## Table of maximum zone-centre phonon frequency without LO shift, lattice parameter a, band gap and minimum optical phonon frequency, crystals of space group R3m that contain iodine

The table holds calculated maximum zone-centre phonon frequency without LO shift, lattice parameter a, band gap and minimum optical phonon frequency of 8 crystals of space group R3m that contain iodine. Method: PBE+D3(BJ). Program: GPAW 26.7.0.

```
crystal  max. phonon at Γ, no LO shift (cm⁻¹)  a (Å)  band gap (eV)  min. optical phonon at Γ (cm⁻¹)
Hg2AsI                                  188.7  4.534          0.000                            18.05
LuTlPI                                  261.0  4.040          1.578                            47.70
ZnCdAsI                                 257.5  4.447          0.000                            36.02
Mg2AsI                                  350.1  4.404          0.837                            40.63
Zn2PI                                   352.9  4.044          0.862                            46.12
Mg2PI                                   412.7  4.285          1.166                            49.39
Zn2AsI                                  262.7  4.173          0.372                            38.47
Cd2AsI                                  208.5  4.494          0.000                            28.25
```

The lattice parameter a is largest for Hg2AsI (4.534 Å) and smallest for LuTlPI (4.040 Å). Where the band gap is larger, the lattice parameter a is mostly smaller. Mg2AsI and Zn2AsI break the trend. The band gap is larger for Mg2AsI (0.837 eV) than for Zn2AsI (0.372 eV). The lattice parameter a is larger for Mg2AsI (4.404 Å) than for Zn2AsI (4.173 Å). Series with one element moving down a group: Zn2AsI 4.173 Å, Cd2AsI 4.494 Å, Hg2AsI 4.534 Å. The lattice parameter a rises at each step.